Below are 12 films that contain copper with their work function and density of states near the Fermi level. I computed every value in GPAW at the LDA level. Before these calculations, the crystal structures were relaxed with r2SCAN.

```
crystal,crystal structure,film,work function (eV),DOS within 0.2 eV of the Fermi level (states/eV per atom)
Zr2Cu(001),I4/mmm,22.1 Å,4.2,1.123
MgAl2Cu(001),Cmcm,3.5 Å,4.2,0.791
LaCuAuGe2(100),I-4m2,10.7 Å,4.2,0.417
AlCu(11-20),WC type,8.3 Å,4.3,0.359
Al2Cu(111),antifluorite,9.9 Å,4.3,0.503
Cu2Sn3(0001),P6_3/mmc,18.8 Å,4.5,0.368
Ti2AlCu(110),Pmmm,6.9 Å,4.5,1.184
Al3Cu2Ag(110),P2/m,9.5 Å,4.5,0.252
HfCu2P2(0001),P-3m1,12.1 Å,4.8,0.170
TiAlCu2(110),Heusler,8.4 Å,4.8,0.647
Al2CuIr(110),Cmme,8.6 Å,5.0,0.382
Cu2PS4(101),I-42m,13.8 Å,5.9,0.891
```

The density of states near the Fermi level is highest for Ti2AlCu(110), at 1.184 states/eV per atom, and lowest for HfCu2P2(0001), at 0.170 states/eV per atom. I could not find a clear link between the work function and the density of states near the Fermi level in these data.